## Table of lattice parameter b, density of states near the Fermi level and volume per atom for crystals of space group Cmmm that contain silicon

For 6 crystals of space group Cmmm that contain silicon, I computed the lattice parameter b, density of states near the Fermi level and volume per atom with VASP at the rSCAN level, and the results are collected in the following table.

<table>
<tr><th>crystal</th><th>b (Å)</th><th>DOS within 0.2 eV of the Fermi level (states/eV per atom)</th><th>volume per atom (Å³)</th></tr>
<tr><td>ZrTi2Si2Ge</td><td>4.5990</td><td>0.5</td><td>16.20</td></tr>
<tr><td>TiSi</td><td>4.1851</td><td>0.5</td><td>14.42</td></tr>
<tr><td>HfSi</td><td>4.8191</td><td>0.4</td><td>17.50</td></tr>
<tr><td>Ti2SiGe</td><td>4.4280</td><td>0.5</td><td>15.22</td></tr>
<tr><td>ZrSi</td><td>4.9198</td><td>0.4</td><td>18.25</td></tr>
<tr><td>W2SiGe</td><td>4.5969</td><td>0.6</td><td>14.85</td></tr>
</table>

ZrSi has the largest volume per atom in the table, at 18.25 Å³, while TiSi has the smallest, at 14.42 Å³. As a tendency, the lattice parameter b and the volume per atom rise together: the crystals whose lattice parameter b is larger are mostly those whose volume per atom is larger.

Compared with Ti2SiGe, W2SiGe has a larger lattice parameter b, 4.5969 Å against 4.4280 Å. Its volume per atom, however, is smaller: 14.85 Å³ for W2SiGe and 15.22 Å³ for Ti2SiGe. No consistent trend in volume per atom appears along TiSi 14.42 Å³, ZrSi 18.25 Å³, HfSi 17.50 Å³, even though only one element changes down a group.